**Lattice parameter b and lattice parameter a across crystals of space group Fmmm that contain bromine**

Below are 8 crystals of space group Fmmm that contain bromine. For each one, the table gives lattice parameter b and lattice parameter a. The values come from PBEsol calculations in VASP 6.6.1.

```json
[
  {"crystal": "In2Sn2IBrO6", "b (Å)": 8.1363, "a (Å)": 7.333},
  {"crystal": "Cs2Pb2I3Br2Cl", "b (Å)": 11.8695, "a (Å)": 11.732},
  {"crystal": "Cs2Pb2Br3Cl3", "b (Å)": 11.4950, "a (Å)": 11.205},
  {"crystal": "YIn3As2Br6", "b (Å)": 11.3388, "a (Å)": 11.029},
  {"crystal": "Cs2Pb2IBr2Cl3", "b (Å)": 11.7776, "a (Å)": 11.195},
  {"crystal": "Y3InAs2Br6", "b (Å)": 11.1021, "a (Å)": 11.079},
  {"crystal": "Cd3Br2Cl2F2", "b (Å)": 10.5823, "a (Å)": 8.512},
  {"crystal": "Cs2AgAuBr2Cl4", "b (Å)": 10.5410, "a (Å)": 10.309}
]
```

Crystals with a larger lattice parameter a mostly have a larger lattice parameter b as well. The tendency does not hold for Cs2Pb2Br3Cl3 and Cs2Pb2IBr2Cl3. The lattice parameter a is 11.205 Å for Cs2Pb2Br3Cl3 and 11.195 Å for Cs2Pb2IBr2Cl3. The lattice parameter b is 11.4950 Å for Cs2Pb2Br3Cl3 and 11.7776 Å for Cs2Pb2IBr2Cl3, so smaller for Cs2Pb2Br3Cl3.